Below you find the mean nearest-neighbour distance and formation energy for 12 crystals of space group Cm. The numbers are calculated values. We used PBEsol in VASP. The mean atomic mass is not a calculated result. It follows from the formula.

| crystal | mean nearest-neighbour distance (Å) | formation energy (eV/atom) | mean atomic mass (u) |
|---|---|---|---|
| Al4B2O | 1.8601 | −0.297 | 21 |
| Al2Ga2PN3 | 1.9810 | −0.691 | 33 |
| Mg3Zn3Se2S4 | 2.3855 | −0.928 | 46 |
| Ni5Pd3B4 | 2.0477 | −0.212 | 55 |
| FeCo3Ni6Ru2 | 2.4620 | 0.081 | 66 |
| Mg5Te3Se2 | 2.6589 | −0.967 | 66 |
| Ge3PbS4 | 2.4414 | −0.339 | 69 |
| Li2Mn3Te4 | 2.7052 | −0.222 | 77 |
| In3Ag3TeSe5 | 2.7443 | −0.296 | 99 |
| AlGa4In3Sb8 | 2.6843 | −0.069 | 102 |
| NiPt6IrSi8 | 2.3865 | −0.739 | 103 |
| Cd4HgTe2Se3 | 2.6757 | −0.411 | 114 |

Of all crystals here, In3Ag3TeSe5 has the largest mean nearest-neighbour distance: 2.7443 Å. Al4B2O has the smallest mean nearest-neighbour distance: 1.8601 Å. Crystals with a higher mean atomic mass tend to have a larger mean nearest-neighbour distance as well. The tendency does not always hold. For NiPt6IrSi8 the mean atomic mass is 103 u, for Mg5Te3Se2 it is 66 u. The mean nearest-neighbour distance of NiPt6IrSi8 is 2.3865 Å, which is smaller than the 2.6589 Å of Mg5Te3Se2. Cd4HgTe2Se3 against In3Ag3TeSe5 breaks the tendency too. The mean atomic mass is 114 u for Cd4HgTe2Se3 and 99 u for In3Ag3TeSe5, so Cd4HgTe2Se3 has the higher mean atomic mass. Even so, Cd4HgTe2Se3 has the smaller mean nearest-neighbour distance, with 2.6757 Å against 2.7443 Å.